## Films with (0001) faces: ionisation energy and electron affinity

Calculations with PBEsol in VASP were carried out for 17 films with (0001) faces. The table lists the resulting ionisation energy and electron affinity.

```
crystal           crystal structure                     film  ionisation energy (eV)  electron affinity (eV)
La2O3(0001)                   P-3m1                    6.0 Å                   5.627                     1.7
LuInO3(0001)                    R-3                    9.8 Å                   3.844                     1.7
Li3Bi(0001)                P6_3/mmc                    4.2 Å                   2.974                     2.1
Na3P(0001)                 P6_3/mmc                   13.2 Å                   2.650                     2.2
Na3Sb(0001)                P6_3/mmc                    9.5 Å                   2.864                     2.3
Al8In2O15(0001)                   –  11 Å, In at the surface                   4.583                     2.5
Sr3GaN3(0001)                P6_3/m                    5.4 Å                   3.379                     2.6
LaCl3(0001)                  P6_3/m                   10.8 Å                   6.880                     3.0
MgTi2SnO6(0001)                   –   9 Å, Sn at the surface                   5.845                     3.0
Lu2S3(0001)                    R-3c                    6.0 Å                   4.715                     3.1
Si15As2N18(0001)                  –   7 Å, As at the surface                   5.360                     4.2
GaInO3(0001)                    R-3                    9.4 Å                   6.425                     4.5
CaZn2Sb2(0001)                    –   8 Å, Zn at the surface                   5.074                     4.8
ZnSnO3(0001)                    R-3                    9.4 Å                   6.955                     4.8
GdCl3(0001)                  P6_3/m                    8.1 Å                   8.078                     5.3
Mg2Pt3O8(0001)                 R-3m                   14.5 Å                   6.702                     5.4
In2S3(0001)                    R-3c                   11.7 Å                   6.752                     5.9
```

LaCl3(0001) (6.880 eV) and In2S3(0001) (6.752 eV) were nearly equal in ionisation energy. The electron affinity, however, was 3.0 eV for LaCl3(0001) and 5.9 eV for In2S3(0001). Crystals with a higher ionisation energy generally had a larger electron affinity as well. La2O3(0001) and Sr3GaN3(0001) went against this trend. La2O3(0001) had the higher ionisation energy of the two (5.627 eV against 3.379 eV), yet its electron affinity was smaller: 1.7 eV against 2.6 eV.